### Table of maximum zone-centre phonon frequency without LO shift and bulk modulus: crystals that contain oxygen

This table covers 13 crystals that contain oxygen. Their maximum zone-centre phonon frequency without LO shift and bulk modulus come from MACE-MPA-0 calculations run in MACE.

```
crystal,structure,"max. phonon at Γ, no LO shift (cm⁻¹)",bulk modulus (GPa)
ZrNb2Pb3O9,Pm,670,102
YbLaAl2O6,P-3m1,716,119
WSnO5,C2,892,120
MgZnIn4O8,F-43m,562,130
GaIn3Cd2O8,R-3m,590,131
GaCuW2O8,P2,783,144
BaCaNb2O6,P4mm,581,147
Mg2ZnCoO4,P4mm,494,154
Zr3HfO8,C222,688,156
Al4GeO8,C2/m,835,170
Mg3Hf4SnO12,Im-3,733,186
Hf2VMoO8,Cmm2,725,192
Ta2NbRuO8,Cmmm,633,209
```

Sorting by the bulk modulus leaves the maximum zone-centre phonon frequency without LO shift without a clear pattern.